Calculated net spin moment per atom and density of states near the Fermi level for crystals of four elements

We use CP2K to calculate, with PBE, the net spin moment per atom and density of states near the Fermi level of 10 crystals of four elements. The table collects the results. The structures come from an earlier relaxation with PBEsol. We obtain the mean atomic mass from the formula alone, not from the calculations.

```
crystal      structure  net moment per atom (μB)  DOS within 0.2 eV of the Fermi level (states/eV per atom)  mean atomic mass (u)
Sc2FeRuO6           R3                     0.397                                                       0.49                  34.3
SrCoNO2         P4/mmm                     0.000                                                       0.80                  38.5
Y2AlRuO6        P4/mmm                     0.000                                                       0.38                  40.2
La2AlRuO6        Fm-3m                     0.077                                                       0.37                  50.2
HfTiCrN3          Imm2                     0.341                                                       0.33                  53.4
MnFeCo2Ni4        Pmm2                     1.379                                                       0.92                  57.9
Mn2CuSe2S         P3m1                     1.427                                                       0.37                  60.6
CaTiAsBr          Pmm2                     0.483                                                       0.62                  60.7
MnInNiAu         F-43m                     1.030                                                       0.54                 106.4
MnFe2Ni2Pt3       Pmmm                     1.498                                                       0.77                 108.7
```

We find the highest density of states near the Fermi level for MnFeCo2Ni4, at 0.92 states/eV per atom, and the lowest density of states near the Fermi level for HfTiCrN3, at 0.33 states/eV per atom. The density of states near the Fermi level does not follow the net spin moment per atom in any clear way across these crystals.